# Values of degree of spin polarisation near the Fermi level and net spin moment per atom in crystals that contain palladium

The table lists the degree of spin polarisation near the Fermi level and net spin moment per atom of 18 crystals that contain palladium. All values come from calculations with PBEsol in VASP 6.6.1. Calculations of this kind do not show whether all of these crystals can be made. Some of them exist only on paper.

```
crystal      structure  degree of spin polarisation (%)  net moment per atom (μB)
Ni5Pd3              Pm                            79.37                      0.54
Ni6PdPt           Pmm2                            78.72                      0.58
FeCoNi5Pd       P4/mmm                            77.79                      1.02
Co3Pd             Cmmm                            75.89                      1.36
CoPd              Cmmm                            72.36                      1.08
CoPd3             C2/c                            69.03                      0.77
Co4PdPt3          Pmmm                            64.45                      1.10
Fe2Co3Pd3        P-4m2                            62.42                      1.47
Co3PdPt2          P3m1                            60.14                      1.05
NiPd            P6/mmm                            55.81                      0.51
Fe3Pd4Pt        P4/mmm                            53.81                      1.35
Fe2Ni2PdPt3       Cmmm                            53.65                      1.15
Fe3NiPdPt         Amm2                            48.41                      1.61
MnGaPd2        Heusler                            20.70                      1.03
MnAlPd2        Heusler                            19.70                      1.01
MnPdTe2          P-3m1                            13.40                      0.87
MnPd2As        Heusler                             9.99                      1.05
FePdPt2         I4/mmm                             7.22                      0.97
```

The net spin moment per atom and the degree of spin polarisation near the Fermi level show no clear relation in this table. A mean degree of spin polarisation near the Fermi level of 15.95 % holds for the 4 crystals that contain manganese, against 61.36 % for the rest. No crystal here exceeds Ni5Pd3 in degree of spin polarisation near the Fermi level (79.37 %), and none falls below FePdPt2 (7.22 %).